For 15 crystals of space group Pmm2, volume per atom and formation energy were calculated with r2SCAN+D3(BJ) using VASP 6.6.1. The results are given below. Mean atomic mass is given for reference and is fixed by the formula of each crystal.

| crystal | mean atomic mass (u) | volume per atom (Å³) | formation energy (eV/atom) |
|---|---|---|---|
| TaMoSn2S8 | 64.23 | 21.147 | -0.56 |
| TaNbW2S8 | 74.83 | 18.663 | -1.11 |
| GaB3PN3 | 21.89 | 11.722 | -0.46 |
| ReWMo2S8 | 68.20 | 17.858 | -0.88 |
| NbW2MoS8 | 67.75 | 18.187 | -1.06 |
| Ta2ReMoS8 | 75.05 | 18.469 | -1.01 |
| TaW2MoSe8 | 106.36 | 20.867 | -0.72 |
| Si3GeC4 | 25.62 | 10.608 | -0.21 |
| CdSn3O4 | 66.57 | 16.803 | -1.31 |
| Nb2MoSnSe8 | 86.02 | 22.896 | -0.62 |
| TaMo3Se8 | 91.71 | 20.811 | -0.79 |
| Cu2GeSnO6 | 41.44 | 11.869 | -1.22 |
| TaW3Se8 | 113.69 | 20.866 | -0.68 |
| NbW3Se8 | 106.35 | 20.832 | -0.70 |
| Zr3NbSe8 | 83.20 | 24.630 | -1.27 |

The volume per atom ranges from 10.608 Å³ for Si3GeC4 to 24.630 Å³ for Zr3NbSe8. A larger volume per atom mostly goes with a higher mean atomic mass in this table. The tendency does not hold for TaMoSn2S8 compared with Ta2ReMoS8. With volume per atom values of 21.147 Å³ and 18.469 Å³, their mean atomic masses are 64.23 u and 75.05 u, so the mean atomic mass of TaMoSn2S8 is lower. Similar volume per atom does not imply similar mean atomic mass: TaMoSn2S8 (21.147 Å³, 64.23 u) and TaW3Se8 (20.866 Å³, 113.69 u) are an example. Calculations of this type leave open whether these crystals can all be made. Some of them have so far existed only on paper.